Films that contain hafnium compared by density of states near the Fermi level and work function

This entry collects the density of states near the Fermi level and work function of 13 films that contain hafnium. All values come from r2SCAN calculations run in GPAW. The crystal structures used here had been relaxed beforehand with PBEsol.

| crystal | crystal structure | film | DOS within 0.2 eV of the Fermi level (states/eV per atom) | work function (eV) |
|---|---|---|---|---|
| HfTi2C3(001) | – | 13 Å, Hf at the surface | 0.2 | 4.089 |
| HfTiSi4(010) | Amm2 | 7.2 Å | 0.6 | 4.566 |
| Hf3W2C5(001) | – | 12 Å, W at the surface | 0.5 | 3.927 |
| ScHf5(10-10) | P-62m | 14.3 Å | 0.7 | 3.254 |
| ZrHfN2(100) | Pmmn | 6.3 Å | 0.5 | 3.972 |
| HfSi(100) | Pnma | 3.4 Å | 0.7 | 3.103 |
| HfTi2(100) | – | 7 Å, Ti at the surface | 1.7 | 4.553 |
| HfC(001) | rock salt | 13.8 Å | 0.1 | 4.121 |
| Hf3Ti2Nb4(100) | – | 7 Å, Nb at the surface | 1.4 | 4.604 |
| Zr3Hf(11-20) | P-6m2 | 4.8 Å | 1.4 | 3.250 |
| Hf2Pd(110) | I4/mmm | 11.5 Å | 0.7 | 3.992 |
| HfCu2P2(0001) | P-3m1 | 18.2 Å | 0.1 | 4.440 |
| HfTa2V2C5(010) | Immm | 8.8 Å | 0.4 | 3.591 |

The 4 crystals that contain carbon have a mean density of states near the Fermi level of 0.3 states/eV per atom, while the remaining ones average 0.9 states/eV per atom. The density of states near the Fermi level and the work function show no clear relation in this table.